### Values of change in volume per atom and distance to the site's neighbours across point defects in crystals that contain niobium

This table holds the change in volume per atom and distance to the site's neighbours for 10 point defects in crystals that contain niobium. None of it is measured: the numbers were computed with PBE+D3(BJ), using VASP.

| crystal | crystal structure | defect | change in volume (%) | mean distance to neighbours (Å) |
|---|---|---|---|---|
| NbTeS | P-6m2 | Bi-doped, cell of 24 atoms | 4.566 | 2.921 |
| TaNbSe3S | P3m1 | Lu-doped, cell of 24 atoms | 2.760 | 2.703 |
| NbSeSBr2 | C2/m | Sb-doped, cell of 30 atoms | 1.753 | 2.532 |
| NbS2 | CdI2 type | Br-doped, +1% biaxial strain in the (0001) plane, cell of 27 atoms | 1.645 | 2.720 |
| TaNbTe2Se2 | P-6m2 | As-doped, cell of 24 atoms | 1.384 | 2.577 |
| Nb2SeS3 | P3m1 | 25% Ta | 0.281 | 2.526 |
| KNbCl6 | P2_1 | Ta-doped, cell of 32 atoms | 0.215 | 2.366 |
| Nb4TeSe7 | P3m1 | Ta-doped, cell of 36 atoms | 0.111 | 2.596 |
| NbW3S8 | P-6m2 | P-doped, cell of 36 atoms | -0.254 | 2.424 |
| TaNbS4 | P-6m2 | N-doped, cell of 24 atoms | -0.990 | 2.030 |

- On the whole, the distance to the site's neighbours goes up as the change in volume per atom goes up. Expect some exceptions.
- Take Sb-doped NbSeSBr2 (change in volume per atom 1.753 %, distance to the site's neighbours 2.532 Å) and Ta-doped Nb4TeSe7 (change in volume per atom 0.111 %, distance to the site's neighbours 2.596 Å). The first has the larger change in volume per atom, but its distance to the site's neighbours is smaller, which goes against the trend.
- Of all the entries, Bi-doped NbTeS has the largest distance to the site's neighbours, at 2.921 Å, and N-doped TaNbS4 has the smallest, at 2.030 Å.